## Crystals that contain tin: mean nearest-neighbour distance and density of states near the Fermi level

The table below lists the mean nearest-neighbour distance and density of states near the Fermi level of 7 crystals that contain tin, as calculated with r2SCAN in VASP 6.6.1. Unlike the other columns, the mean atomic mass is determined by the formula alone and was not calculated.

| crystal | mean nearest-neighbour distance (Å) | DOS within 0.2 eV of the Fermi level (states/eV per atom) | mean atomic mass (u) |
|---|---|---|---|
| PtSn (CsCl type) | 2.893 | 0.503 | 156.90 |
| Hg3SnTe2S2 (P4/mmm) | 2.879 | 0.358 | 129.97 |
| NiAg2Sn (F-43m) | 2.780 | 0.405 | 98.29 |
| InAuPd2Sn (P3m1) | 2.697 | 0.378 | 128.67 |
| Cu2PdSn (P2_1/m) | 2.621 | 0.340 | 88.06 |
| Be2GeSnBi4 (I-4) | 2.605 | 0.043 | 130.66 |
| Pd2GeSn (Pmn2_1) | 2.579 | 0.234 | 101.05 |

As a rule, those crystals whose density of states near the Fermi level is higher also have a mean nearest-neighbour distance that is larger. Not every pair follows the trend. NiAg2Sn, whose density of states near the Fermi level is higher than that of Hg3SnTe2S2 (0.405 states/eV per atom versus 0.358 states/eV per atom), has a mean nearest-neighbour distance of 2.780 Å, which is smaller than the 2.879 Å found for Hg3SnTe2S2. Among the crystals in the table, PtSn has the largest mean nearest-neighbour distance, at 2.893 Å, while Pd2GeSn has the smallest, at 2.579 Å. Whether each of these crystals can actually be made is not settled by such calculations, and some are known only on paper.